**Computed defect formation energy and maximum shift of a host atom in a set of point defects in crystals that contain phosphorus**

Listed here are 10 point defects in crystals that contain phosphorus together with their defect formation energy and maximum shift of a host atom. The values were computed with PET-OMat-S in UPET 0.3.1.

| crystal | crystal structure | defect | defect formation energy (eV) | max. shift of a host atom (Å) |
|---|---|---|---|---|
| SrZn2P2 | P-3m1 | Sr vacancy, cell of 29 atoms | 3.960 | 0.060 |
| Sn4As3P | Pm-3m | As-on-Sn antisite (next to 6 As), cell of 32 atoms | 0.359 | 0.164 |
| WP | WC type | W interstitial, cell of 37 atoms | 8.336 | 0.352 |
| AgP2 | P2_1/c | P vacancy (5-fold site), cell of 23 atoms | 1.336 | 0.374 |
| In4As3P | R3m | P vacancy, cell of 31 atoms | 2.066 | 0.431 |
| Ga2PN | P3m1 | Ga vacancy (site 4 of 6), cell of 35 atoms | 2.658 | 0.460 |
| Al3GaAsP3 | Cm | Al vacancy (next to 2 As and 2 P), −1% biaxial strain in the (001) plane, cell of 31 atoms | 4.041 | 0.510 |
| Al2Ga3InP6 | Cm | P interstitial, cell of 25 atoms | 3.090 | 1.057 |
| Al3As2P | Cm | P interstitial, cell of 37 atoms | 2.896 | 1.130 |
| In2SbP | R3m | P interstitial, cell of 29 atoms | 1.534 | 1.772 |

Of all entries, the W interstitial in WP has the highest defect formation energy (8.336 eV) and the As-on-Sn antisite in Sn4As3P the lowest (0.359 eV). The values of the maximum shift of a host atom and of the defect formation energy appear unrelated in this table. Energies are stated for neutral defects, where atoms are exchanged with the pure elements.